The table below lists the volume per atom, Poisson's ratio and Young's modulus of 11 crystals of space group P-3m1, all of which were calculated with PBEsol in VASP 6.6.1.

```
crystal	volume per atom (Å³)	Poisson's ratio	Young's modulus (GPa)
Sc3AuRh2	17.15	0.37	111
Y3Mg2Al	25.00	0.25	77
Nb4Al2CN	14.05	0.27	252
Sc3AuPt2	17.85	0.36	112
Sc3Au2Pt	18.36	0.35	113
Li2CuBr3	19.31	0.33	39
Cs2RbCl3	32.44	0.27	27
ZnBe2Cu3	10.54	0.33	155
AlCu2Ag	13.73	0.35	120
Nb4Si2CN	13.52	0.30	271
Y3InAg2	23.83	0.34	69
```

In most cases, the crystals whose Young's modulus is higher are those whose volume per atom is smaller. The comparison between Y3Mg2Al and Li2CuBr3 runs the other way. Although the Young's modulus of Y3Mg2Al is higher, at 77 GPa against 39 GPa, its volume per atom is larger, at 25.00 Å³ against 19.31 Å³. Among these crystals, Cs2RbCl3 has the largest volume per atom, at 32.44 Å³, while ZnBe2Cu3 has the smallest, at 10.54 Å³.